**Table of formation energies for crystals of space group I4/mmm**

Using MACE with MACE-MPA-0, we calculated the formation energies of 15 crystals of space group I4/mmm. Here are the numbers. The mean atomic mass is not a calculated result. It follows directly from the formula.

<table>
<tr><th>crystal</th><th>formation energy (eV/atom)</th><th>mean atomic mass (u)</th></tr>
<tr><td>Al2Ni</td><td>-0.3808</td><td>37.55</td></tr>
<tr><td>Mn4CdP4S</td><td>-0.0437</td><td>48.81</td></tr>
<tr><td>La2PdO4</td><td>-2.7414</td><td>64.03</td></tr>
<tr><td>Fe12Pt2SiGe</td><td>-0.1148</td><td>72.56</td></tr>
<tr><td>BaFe2As2</td><td>-0.5336</td><td>79.77</td></tr>
<tr><td>BaCu2As2</td><td>-0.5054</td><td>82.85</td></tr>
<tr><td>TlNi2Se2</td><td>-0.2667</td><td>95.94</td></tr>
<tr><td>Dy2TeO2</td><td>-3.0946</td><td>96.92</td></tr>
<tr><td>LaRh2Ge2</td><td>-0.9206</td><td>98.00</td></tr>
<tr><td>Ba4As2O</td><td>-1.5197</td><td>102.17</td></tr>
<tr><td>Cd3Te2S</td><td>-0.3437</td><td>104.08</td></tr>
<tr><td>SnPb2S3</td><td>-0.4936</td><td>104.88</td></tr>
<tr><td>CoIrRu2</td><td>0.0749</td><td>113.32</td></tr>
<tr><td>Nb3Pt4</td><td>-0.5595</td><td>151.29</td></tr>
<tr><td>YAu2</td><td>-0.8633</td><td>160.95</td></tr>
</table>

The mean atomic mass does not follow the formation energy in any obvious way here. The highest formation energy in the table belongs to CoIrRu2 (0.0749 eV/atom), and the lowest to Dy2TeO2 (-3.0946 eV/atom).